Calculations with CHGNet 0.3.0 in the chgnet package were carried out for 8 crystals of three elements. The table gives the resulting volume per atom and density. The mean atomic mass listed in the table is not a calculated result. It follows directly from the chemical formula.

| crystal | structure | mean atomic mass (u) | volume per atom (Å³) | density (g/cm³) |
|---|---|---|---|---|
| ZnHg2Te3 | Imm2 | 141.6 | 34.24 | 6.9 |
| Sc3InN | Pm-3m | 52.7 | 17.90 | 4.9 |
| SrHfO3 | Imma | 62.8 | 13.92 | 7.5 |
| Na2Be2O3 | P2_1/c | 16.0 | 9.21 | 2.9 |
| HfSnO4 | P2_12_12 | 60.2 | 12.42 | 8.0 |
| TaNbAl6 | C2/m | 54.5 | 16.03 | 5.6 |
| TiTaN2 | P4/mmm | 64.2 | 10.23 | 10.4 |
| VWO5 | I4mm | 45.0 | 17.38 | 4.3 |

TiTaN2 shows the highest density, 10.4 g/cm³, whereas Na2Be2O3 shows the lowest, 2.9 g/cm³. There is a general tendency for the mean atomic mass to be higher in crystals whose density is higher.

Comparing HfSnO4 with ZnHg2Te3 gives a counterexample. The density is higher for HfSnO4 (8.0 g/cm³ against 6.9 g/cm³), while the mean atomic mass is lower (60.2 u against 141.6 u). Density follows from the mean atomic mass and the volume per atom. For ZnHg2Te3 the larger volume per atom, 34.24 Å³ against 12.42 Å³ for HfSnO4, more than compensates for its heavier atoms, so ZnHg2Te3 is the less dense.